For 6 crystals of space group P3m1, minimum direct gaps were calculated with BLYP in Quantum ESPRESSO. The table sums up what came out. Before these calculations, the structures were relaxed with a different method, PBE. Keep in mind that the mean atomic mass is taken from the formula rather than calculated.

```
crystal     mean atomic mass (u)  minimum direct gap (eV)
LuYO3                         62                      4.5
LaYO3                         55                      4.5
CaZnCdS3                      52                      1.5
MgZn2O3                       34                      1.4
Al2InN3                       35                      1.2
Sc3In3B2N8                    38                      0.5
```

Averaged over the 3 crystals that contain oxygen, the minimum direct gap is 3.5 eV. The others average 1.1 eV. Sorting by minimum direct gap mostly sorts by mean atomic mass as well: crystals with a larger minimum direct gap generally show a higher mean atomic mass. MgZn2O3 goes against this: its minimum direct gap is larger than that of Sc3In3B2N8 (1.4 eV against 0.5 eV), yet its mean atomic mass is lower (34 u against 38 u).